The surface energy and mean nearest-neighbour distance of the 11 films with (100) faces in the following table are calculated values, obtained with MACE-MPA-0 as implemented in MACE.

```
crystal        crystal structure    film  surface energy (J/m²)  mean nearest-neighbour distance (Å)
AlGa2Sb3(100)               Imm2   6.6 Å                    0.5                                2.646
IrSbTe(100)               Pca2_1  12.8 Å                    0.8                                2.638
HfNbO4(100)              P-42_1m   4.8 Å                    0.9                                1.917
NiPdGe2(100)              Pmn2_1   3.6 Å                    1.0                                2.438
PdSn(100)                   Pnma   9.3 Å                    1.1                                2.711
NiPtGe2(100)              Pmn2_1   5.4 Å                    1.2                                2.425
ScAu2(100)                I4/mmm   8.8 Å                    1.4                                2.838
IrO2(100)                 rutile  11.2 Å                    1.8                                1.972
NbAl5Ni2(100)             I4/mmm   3.9 Å                    1.8                                2.477
NbWSi4(100)                 C2/m   8.0 Å                    2.0                                2.574
CoMoSi(100)                 Pnma   6.0 Å                    3.2                                2.314
```

The mean nearest-neighbour distance is largest for ScAu2(100), at 2.838 Å, and smallest for HfNbO4(100), at 1.917 Å. No consistent pattern links the surface energy to the mean nearest-neighbour distance among the crystals listed.